# Minimum direct gaps of crystals that contain hydrogen

The following table collects calculated minimum direct gaps for 9 crystals that contain hydrogen. We obtain them with PBE0 in VASP. A relaxation with r2SCAN+D3(BJ) precedes these calculations and supplies the structures. Unlike the other columns, the mean atomic mass comes from the formula alone, not from the calculations.

| crystal | structure | minimum direct gap (eV) | mean atomic mass (u) |
|---|---|---|---|
| SnH9C3I | P2_1/m | 5.83 | 20.77 |
| ScHO2 | Cmc2_1 | 7.05 | 19.49 |
| ScHO2 | R-3m | 7.02 | 19.49 |
| ScHO2 | Pnma | 7.36 | 19.49 |
| ScHO2 | P6_3/mmc | 6.70 | 19.49 |
| ScHO2 | P2_1/m | 6.70 | 19.49 |
| SnH9C3Br | P2_1/m | 6.45 | 17.41 |
| SnH9C3Cl | P2_1/m | 6.79 | 14.23 |
| H3C8N2O2 | P2_1 | 2.79 | 10.61 |

We find no clear pattern between the minimum direct gap and the mean atomic mass in these crystals. Crystals that contain carbon, 4 in this table, reach a mean minimum direct gap of 5.46 eV, while the others average 6.97 eV.